This file holds maximum atomic spin moment and density of states near the Fermi level for 15 crystals that contain oxygen. The values come from PBEsol+SOC calculations run in VASP 6.6.1. Before these calculations, all structures had been relaxed with PBEsol.

```
crystal	structure	max. spin moment of an atom (μB)	DOS within 0.2 eV of the Fermi level (states/eV per atom)
Gd4BiSbO4	P4/mmm	6.7	0.155
SrReTeO6	P312	0.7	0.427
LaTiAl2O6	P-3m1	0.9	0.443
VO2	rutile	1.0	0.503
TiCrO3	R3c	2.1	0.515
Ba2SrRuO6	R-3	1.2	0.552
CaCo2O6	P-31m	1.1	0.556
MoO2	P4_2/mnm	1.6	0.560
LaMnPO	P4/nmm	1.3	0.573
BiFeO3	R3c	2.8	0.632
SrNiO2	P4/mmm	0.4	0.699
CaRh2O6	P-31m	0.5	0.811
SrEuTi2O6	I-42m	6.4	0.828
Ce2CuO4	I4/mmm	0.6	1.321
Nd2CuO4	I4/mmm	2.7	1.405
```

The density of states near the Fermi level is highest for Nd2CuO4 and lowest for Gd4BiSbO4. The values are 1.405 states/eV per atom and 0.155 states/eV per atom. The density of states near the Fermi level does not follow the maximum atomic spin moment in any clear way in these data.